Calculated density, Poisson's ratio, longitudinal speed of sound and transverse speed of sound for crystals that contain selenium

We run Stillinger-Weber calculations in LAMMPS on 12 crystals that contain selenium and collect their density, Poisson's ratio, longitudinal speed of sound and transverse speed of sound in the table below.

| crystal | structure | density (g/cm³) | Poisson's ratio | longitudinal speed of sound (km/s) | transverse speed of sound (km/s) |
|---|---|---|---|---|---|
| Hg5Te3Se2 | Cm | 8.168 | 0.345 | 2.86 | 1.391 |
| ZnHg2Te2Se | Imm2 | 7.428 | 0.342 | 3.11 | 1.523 |
| CdHgSeS | Ima2 | 6.666 | 0.292 | 3.79 | 2.053 |
| ZnCd3HgTe4Se | C222 | 6.296 | 0.308 | 3.42 | 1.803 |
| ZnCd5Te3Se3 | Cm | 5.795 | 0.287 | 3.82 | 2.088 |
| Cd8Te6SeS | F-43m | 5.774 | 0.288 | 3.63 | 1.979 |
| Cd5TeSe3S | Pm | 5.633 | 0.263 | 4.03 | 2.285 |
| Cd3TeSeS | Pmm2 | 5.567 | 0.265 | 4.00 | 2.262 |
| Zn6Te4SeS | C222 | 5.398 | 0.326 | 4.49 | 2.284 |
| Zn3CdTe2SeS | Amm2 | 5.370 | 0.307 | 4.47 | 2.360 |
| Zn3Cd2Se2S3 | R3m | 4.929 | 0.275 | 4.92 | 2.741 |
| Zn4TeSeS2 | P-42m | 4.835 | 0.314 | 5.14 | 2.677 |

The transverse speed of sound runs from 1.391 km/s for Hg5Te3Se2 up to 2.741 km/s for Zn3Cd2Se2S3. Longitudinal speed of sound and transverse speed of sound tend to move together here: a higher longitudinal speed of sound usually comes with a higher transverse speed of sound. Not every pair follows it. Zn6Te4SeS has a longitudinal speed of sound of 4.49 km/s and Cd5TeSe3S one of 4.03 km/s, but the transverse speed of sound of Zn6Te4SeS is 2.284 km/s, which is lower than the 2.285 km/s of Cd5TeSe3S. If we split the table, the 4 crystals that contain mercury average 1.692 km/s in transverse speed of sound, while the rest average 2.335 km/s.